The 9 crystals of three elements in the table below are compared by their density of states near the Fermi level and Fermi velocity, which were computed with CP2K at the PBE level. All calculations were done on structures that had previously been relaxed with LDA. While the other values come from the calculations, the mean atomic mass is fixed by the formula of each crystal.

| crystal | DOS within 0.2 eV of the Fermi level (states/eV per atom) | mean Fermi velocity (×10⁵ m/s) | mean atomic mass (u) |
|---|---|---|---|
| TiTaGe2 (Amm2) | 0.46 | 5.90 | 94 |
| Cu2SeO (C2) | 0.41 | 4.83 | 56 |
| NbMoAs2 (Imm2) | 0.48 | 4.25 | 85 |
| RuWN2 (P3m1) | 0.55 | 3.84 | 78 |
| Hf2InAg (P4mm) | 0.62 | 3.78 | 145 |
| Mn2CO (R-3m) | 0.37 | 3.72 | 34 |
| Au2PtIr (P-6m2) | 1.25 | 3.08 | 195 |
| Ti2InAg (P4mm) | 0.98 | 2.61 | 80 |
| Fe2CO (R-3m) | 0.86 | 1.93 | 35 |

There is a tendency in the table for a higher density of states near the Fermi level to go together with a lower Fermi velocity, even if not every crystal fits it. NbMoAs2 does not follow this trend, however: its density of states near the Fermi level is higher than that of Mn2CO (0.48 states/eV per atom against 0.37 states/eV per atom), yet its Fermi velocity, 4.25 ×10⁵ m/s, is higher than the 3.72 ×10⁵ m/s of Mn2CO.

Another case that goes against the trend involves Au2PtIr and Fe2CO, where the density of states near the Fermi level of Au2PtIr (1.25 states/eV per atom) is higher than that of Fe2CO (0.86 states/eV per atom), while the Fermi velocity of Au2PtIr, at 3.08 ×10⁵ m/s, is higher than that of Fe2CO, at 1.93 ×10⁵ m/s. Of all the crystals in the table, Au2PtIr has the highest density of states near the Fermi level at 1.25 states/eV per atom, while Mn2CO has the lowest density of states near the Fermi level at 0.37 states/eV per atom.